I calculated the band gaps of 8 crystals of space group Cmcm with HSE06, using the unnamed code, and the table lists the results. Before these calculations I relaxed the crystal structures with a different method, r2SCAN. The mean atomic mass in the table is not a result of the calculations. It follows directly from the formula.

| crystal | band gap (eV) | mean atomic mass (u) |
|---|---|---|
| MgSO4 | 7.714 | 20.06 |
| BaSO4 | 7.469 | 38.90 |
| Al2O3 | 6.493 | 20.39 |
| CdSO4 | 5.266 | 34.74 |
| Y3NbO7 | 4.356 | 42.87 |
| La3NbO7 | 4.347 | 56.51 |
| Lu3NbO7 | 4.239 | 66.35 |
| Cu2O | 1.903 | 47.70 |

- On the whole, the band gap is smaller where the mean atomic mass is higher.
- The tendency does not hold for BaSO4 and Al2O3: with 38.90 u the mean atomic mass of BaSO4 is higher than the 20.39 u of Al2O3, while the band gap of BaSO4, 7.469 eV, is larger than that of Al2O3, 6.493 eV.
- A mean band gap of 6.816 eV for the 3 crystals that contain sulfur stands against a mean of 4.268 eV for all others.